# Computed maximum shift of a host atom and defect formation energy for a set of point defects in crystals that contain tin

For 7 point defects in crystals that contain tin, the maximum shift of a host atom and defect formation energy were calculated with MACE-MPA-0 in MACE 0.3.16 and are given in the table.

```
crystal    crystal structure                                                             defect  max. shift of a host atom (Å)  defect formation energy (eV)
Si5SnC6                 P3m1                   Si-on-C antisite (site 5 of 6), cell of 48 atoms                           0.26                         3.402
InCuSn2O6                 R3                                       In vacancy, cell of 39 atoms                           1.14                         2.765
Ge2SnN4                 Imma                N vacancy (next to 3 Ge and 1 Sn), cell of 27 atoms                           0.23                         1.324
CuSnO2                    Pm                         Cu vacancy (site 2 of 3), cell of 23 atoms                           0.29                         1.180
Si3GeSnC3               P3m1                                   H interstitial, cell of 33 atoms                           0.22                         1.024
Si5GeSn2                Pmm2  Ge-on-Si antisite (next to 1 Ge, 2 Si and 1 Sn), cell of 32 atoms                           0.06                        -0.062
HfSnO4                  Cmmm                                Hf-on-Sn antisite, cell of 24 atoms                           0.01                        -5.579
```

Of all entries, the Si-on-C antisite in Si5SnC6 has the highest defect formation energy, at 3.402 eV, and the Hf-on-Sn antisite in HfSnO4 the lowest, at -5.579 eV. Where the defect formation energy is higher, the maximum shift of a host atom is mostly larger too. The tendency fails for the Si-on-C antisite in Si5SnC6 and the In vacancy in InCuSn2O6. Although the Si-on-C antisite in Si5SnC6 has the higher defect formation energy (3.402 eV against 2.765 eV), its maximum shift of a host atom is smaller (0.26 Å against 1.14 Å).